Listed below are 9 crystals that contain nickel together with their maximum zone-centre phonon frequency without LO shift, Poisson's ratio, bulk modulus and minimum optical phonon frequency. The values come from PET-OMat-S calculations performed in UPET.

```
crystal     structure  max. phonon at Γ, no LO shift (cm⁻¹)  Poisson's ratio  bulk modulus (GPa)  min. optical phonon at Γ (cm⁻¹)
Li3Al2NiO6       C2/m                                 622.0            0.242                 133                              194
TiNiSi4          R-3m                                 389.6            0.276                 121                              159
NiSe         P4_2/mmc                                 303.5            0.404                  83                              129
GdNiSi         P4/nmm                                 313.2            0.277                  87                               99
TiAl2Ni        Pmc2_1                                 402.1            0.380                 121                               91
NiCuAuSn         Pmm2                                 205.1            0.393                 117                               47
Co5Ni4Ag         P3m1                                 287.8            0.319                 179                               39
In2NiCu          C2/m                                 228.1            0.317                  87                               34
NiAu4           Im-3m                                 261.4            0.386                 111                               29
```

There is a general tendency for the minimum optical phonon frequency to increase along with the maximum zone-centre phonon frequency without LO shift, with some departures from it. One departure concerns TiAl2Ni and NiSe. The maximum zone-centre phonon frequency without LO shift is 402.1 cm⁻¹ for TiAl2Ni and 303.5 cm⁻¹ for NiSe, while the minimum optical phonon frequency is 91 cm⁻¹ and 129 cm⁻¹ respectively, so the minimum optical phonon frequency of TiAl2Ni is lower despite the higher maximum zone-centre phonon frequency without LO shift. Of all entries, Li3Al2NiO6 shows the highest maximum zone-centre phonon frequency without LO shift (622.0 cm⁻¹). At the other end stands NiCuAuSn, with 205.1 cm⁻¹.